## Calculated mean nearest-neighbour distance and density across crystals that contain bismuth

Here we compare 9 crystals that contain bismuth by their mean nearest-neighbour distance and density. Every value comes from an r2SCAN calculation in VASP.

```
crystal        structure  mean nearest-neighbour distance (Å)  density (g/cm³)
GeSnBi2Sb2Te8       C2/m                               2.9919              7.0
V4Fe4BiAs3         P-43m                               2.3883              8.2
Ni3Sn2Bi2             Cm                               2.6356             10.2
InBi           rock salt                               3.1297              8.8
Al2GaBi3            Imm2                               2.7517              6.5
NbSn2BiO6           Amm2                               2.0322              6.4
CdBi2             I4_122                               2.9956              8.4
Cs2AgBiI6          Fm-3m                               3.2627              5.0
AuPdSn4Bi4        P222_1                               2.8646              9.9
```

Between Cs2AgBiI6, at 5.0 g/cm³, and Ni3Sn2Bi2, at 10.2 g/cm³, lie the densities of all the other crystals. The mean nearest-neighbour distances scatter without a clear trend when we order the crystals by density.